Below are mean nearest-neighbour distance, formation energy and density of 16 crystals of space group Cmmm that contain nitrogen, calculated with r2SCAN using VASP 6.6.1.

| crystal | mean nearest-neighbour distance (Å) | formation energy (eV/atom) | density (g/cm³) |
|---|---|---|---|
| YSc5N6 | 2.24 | -2.1383 | 4.567 |
| Ti4CN | 2.09 | -1.1384 | 4.728 |
| Al7InN8 | 1.99 | -1.2210 | 4.881 |
| Al4Sb3N | 2.58 | 0.4164 | 4.969 |
| Ti8CN7 | 2.12 | -1.8752 | 5.330 |
| ScTaN2O | 1.95 | -2.1337 | 5.472 |
| V4CN3 | 2.03 | -1.0260 | 6.101 |
| ScInN2 | 2.26 | -1.0347 | 6.438 |
| ScGa2InN4 | 2.20 | -0.5312 | 6.755 |
| TiNb5N6 | 2.16 | -1.2982 | 7.821 |
| Zr3HfC2N2 | 2.30 | -1.5967 | 8.430 |
| HfNb7N8 | 2.18 | -1.2740 | 8.994 |
| HfNb5N6 | 2.18 | -1.3143 | 9.227 |
| ZrHf2N | 2.23 | -1.0922 | 10.915 |
| Hf4CN | 2.24 | -1.0997 | 13.026 |
| Hf3CN2 | 2.27 | -1.7790 | 13.505 |

Mean nearest-neighbour distance does not follow formation energy in any clear way here.